Substitution energy, distance to the site's neighbours and change in volume per atom for a set of point defects in crystals that contain molybdenum

The table lists the substitution energy, distance to the site's neighbours and change in volume per atom of 10 point defects in crystals that contain molybdenum, calculated with rev-vdW-DF2 in VASP 6.6.1.

| crystal | crystal structure | defect | substitution energy (eV) | mean distance to neighbours (Å) | change in volume (%) |
|---|---|---|---|---|---|
| Mo4Te7S | P3m1 | Sn-doped, cell of 36 atoms | 2.5 | 2.87 | 2.88 |
| Mo4Te5S3 | P3m1 | Sb-doped, cell of 36 atoms | 0.7 | 2.78 | -0.42 |
| Mo4Se7S | Pm | Sb-doped, cell of 24 atoms | 1.9 | 2.78 | 1.07 |
| WMoSe3S | P3m1 | Te-doped, cell of 24 atoms | 0.7 | 2.71 | 1.63 |
| W3MoSe4S4 | Pmm2 | Te-doped, cell of 24 atoms | 1.0 | 2.71 | 1.67 |
| MoTe2 | P6_3/mmc | Fe-doped, +2% biaxial strain in the (0001) plane, cell of 24 atoms | 1.5 | 2.64 | -0.86 |
| TaMoSe3S | P3m1 | Br-doped, cell of 24 atoms | 0.8 | 2.63 | 0.30 |
| Mo2Te3S | P3m1 | As-doped, cell of 24 atoms | 0.6 | 2.54 | -1.85 |
| NbMoSe2S2 | P-6m2 | V-doped, cell of 24 atoms | 0.2 | 2.49 | -0.23 |
| ZrMoS4 | P-6m2 | W-doped, cell of 24 atoms | 0.2 | 2.45 | 0.05 |

A higher substitution energy tends to go with a larger distance to the site's neighbours. One exception is Fe-doped MoTe2. Its substitution energy is higher than that of Sb-doped Mo4Te5S3, 1.5 eV against 0.7 eV, but its distance to the site's neighbours is smaller, 2.64 Å against 2.78 Å. The defects are neutral, and their energies refer to atoms exchanged with the pure elements.